Calculated bulk modulus, lattice parameter a and shear modulus of crystals of the CsCl type

Below are 17 crystals of the CsCl type with their bulk modulus, lattice parameter a and shear modulus. The values come from calculations with PET-OMat-S, run in UPET.

| crystal | bulk modulus (GPa) | a (Å) | shear modulus (GPa) |
|---|---|---|---|
| TiOs | 242.66 | 3.096 | 132.68 |
| PdSi | 166.01 | 3.056 | 16.83 |
| HfCo | 143.01 | 3.158 | 61.20 |
| InTe | 34.70 | 3.867 | 3.54 |
| ZnRh | 165.59 | 3.023 | 68.64 |
| HfPd | 147.48 | 3.323 | 18.56 |
| ZnCo | 152.10 | 2.880 | 55.55 |
| ZnIr | 204.35 | 3.035 | 84.40 |
| CaCd | 29.37 | 3.851 | 15.65 |
| AlRh | 189.54 | 3.001 | 92.50 |
| InRh | 143.27 | 3.238 | 34.08 |
| CaTl | 28.61 | 3.905 | 10.34 |
| CdAg | 71.31 | 3.393 | 16.35 |
| MnHg | 80.64 | 3.331 | 19.84 |
| FeCo | 178.54 | 2.842 | 78.63 |
| FeW | 234.98 | 3.010 | 60.52 |
| MgSc | 46.89 | 3.597 | 23.34 |

Crystals with a larger lattice parameter a mostly have a lower bulk modulus. Compare TiOs and ZnCo. TiOs has a larger lattice parameter a, 3.096 Å against 2.880 Å. Yet its bulk modulus is higher, 242.66 GPa against 152.10 GPa. Consider ZnCo 152.10 GPa, ZnRh 165.59 GPa, ZnIr 204.35 GPa. One element goes down a group from each crystal to the next. The bulk modulus rises every time. The bulk modulus is highest for TiOs (242.66 GPa) and lowest for CaTl (28.61 GPa).